This table holds calculated volume per atom, minimum optical phonon frequency and minimum direct gap for 12 crystals of space group P-4m2. The method is PBE, the program VASP 6.6.1.

\begin{tabular}{lrrr}
\hline
crystal & volume per atom (Å³) & min. optical phonon at Γ (cm⁻¹) & minimum direct gap (eV) \\
\hline
SiSnC2 & 13.2 & 230.8 & 2.019 \\
GeSnC14 & 7.7 & 219.9 & 1.867 \\
YGaN2 & 15.0 & 159.7 & 1.662 \\
GeSnO4 & 11.2 & 100.2 & 0.683 \\
Li2ZnCdP2 & 17.5 & 86.7 & 0.954 \\
HfPbO4 & 12.5 & 68.5 & 0.619 \\
Si3Ge4Sn & 23.7 & 51.3 & 0.335 \\
Rb3K3Au2O2 & 32.8 & 25.7 & 0.220 \\
Pb2TeSe & 44.9 & 14.8 & 0.852 \\
ZrHfSe4 & 24.1 & -48.4 & 0.366 \\
ScTaO4 & 10.8 & -134.9 & 2.881 \\
Zr2HfSiO8 & 11.0 & -227.3 & 1.642 \\
\hline
\end{tabular}

The volume per atom mostly falls as the minimum direct gap rises: a larger minimum direct gap tends to mean a smaller volume per atom. One exception is SiSnC2. Its minimum direct gap is larger than that of Zr2HfSiO8, 2.019 eV against 1.642 eV, but its volume per atom is larger, 13.2 Å³ against 11.0 Å³. YGaN2 and GeSnO4 also run against the tendency, since the minimum direct gap is larger for YGaN2 (1.662 eV against 0.683 eV) but the volume per atom of YGaN2 (15.0 Å³) is larger than that of GeSnO4 (11.2 Å³). At 44.9 Å³, the volume per atom of Pb2TeSe is the largest in the table. At 7.7 Å³, that of GeSnC14 is the smallest.

PBE usually gives volumes slightly larger than measured, and so densities slightly too low. A phonon frequency given here as negative is imaginary. The structure in question is therefore not stable in this form.